Results for crystals of the WC type: lattice parameter a, c-axis product of resistivity and mean free path and basal-plane Drude plasma energy

The table gives lattice parameter a, c-axis product of resistivity and mean free path and basal-plane Drude plasma energy for 11 crystals of the WC type, calculated with r2SCAN in the unnamed plane-wave code.

| crystal | a (Å) | c-axis product of resistivity and mean free path (×10⁻¹⁶ Ω m²) | basal-plane Drude plasma energy (eV) |
|---|---|---|---|
| IrRu | 2.7224 | 4.78 | 8.3 |
| WGe | 3.2106 | 14.58 | 2.9 |
| CuAg | 2.7727 | 8.48 | 8.8 |
| LiPd | 2.7708 | 34.86 | 7.3 |
| ZnPt | 2.8714 | 7.26 | 7.2 |
| MgRu | 2.8234 | 10.21 | 5.9 |
| WC | 2.9122 | 32.04 | 3.2 |
| WSi | 3.1344 | 13.90 | 3.6 |
| LiPt | 2.7371 | 33.53 | 8.3 |
| NbAs | 3.4278 | 37.15 | 1.7 |
| AuIr | 2.7706 | 6.07 | 7.1 |

Crystals with a higher basal-plane Drude plasma energy mostly have a smaller lattice parameter a. CuAg and AuIr are an exception. The basal-plane Drude plasma energy of CuAg, 8.8 eV, exceeds that of AuIr, 7.1 eV, yet the lattice parameter a of CuAg is larger: 2.7727 Å against 2.7706 Å. Mean lattice parameter a: 3.0857 Å for the 3 crystals that contain tungsten, 2.8620 Å for the rest.